### Crystals of space group P-4m2 that contain tellurium: calculated lattice parameter c, mean nearest-neighbour distance and band gap

The following table reports calculated lattice parameter c, mean nearest-neighbour distance and band gap for 9 crystals of space group P-4m2 that contain tellurium, obtained with SCAN in VASP 6.6.1.

```json
[
  {"crystal": "Mg2TeSe", "c (Å)": 6.1718, "mean nearest-neighbour distance (Å)": 2.64, "band gap (eV)": 2.50},
  {"crystal": "HgZnTe2", "c (Å)": 6.3014, "mean nearest-neighbour distance (Å)": 2.69, "band gap (eV)": 0.19},
  {"crystal": "MgZnTe2", "c (Å)": 6.3226, "mean nearest-neighbour distance (Å)": 2.69, "band gap (eV)": 1.97},
  {"crystal": "ZnCdTe2", "c (Å)": 6.3551, "mean nearest-neighbour distance (Å)": 2.70, "band gap (eV)": 1.16},
  {"crystal": "NaZnCuTe2", "c (Å)": 6.5180, "mean nearest-neighbour distance (Å)": 2.73, "band gap (eV)": 0.74},
  {"crystal": "ZnPbTe2", "c (Å)": 7.1961, "mean nearest-neighbour distance (Å)": 2.78, "band gap (eV)": 0.30},
  {"crystal": "NaMgCuTe2", "c (Å)": 6.8431, "mean nearest-neighbour distance (Å)": 2.82, "band gap (eV)": 1.43},
  {"crystal": "NaCuHgTe2", "c (Å)": 6.6683, "mean nearest-neighbour distance (Å)": 2.82, "band gap (eV)": 0.00},
  {"crystal": "NaCdCuTe2", "c (Å)": 6.8132, "mean nearest-neighbour distance (Å)": 2.83, "band gap (eV)": 0.56}
]
```

A larger mean nearest-neighbour distance is, for most of the crystals, accompanied by a larger lattice parameter c. For NaCdCuTe2 and ZnPbTe2 the trend is reversed: NaCdCuTe2 has the larger mean nearest-neighbour distance of the two (2.83 Å against 2.78 Å), while its lattice parameter c is smaller (6.8132 Å against 7.1961 Å). The lattice parameter c ranges from 6.1718 Å for Mg2TeSe to 7.1961 Å for ZnPbTe2.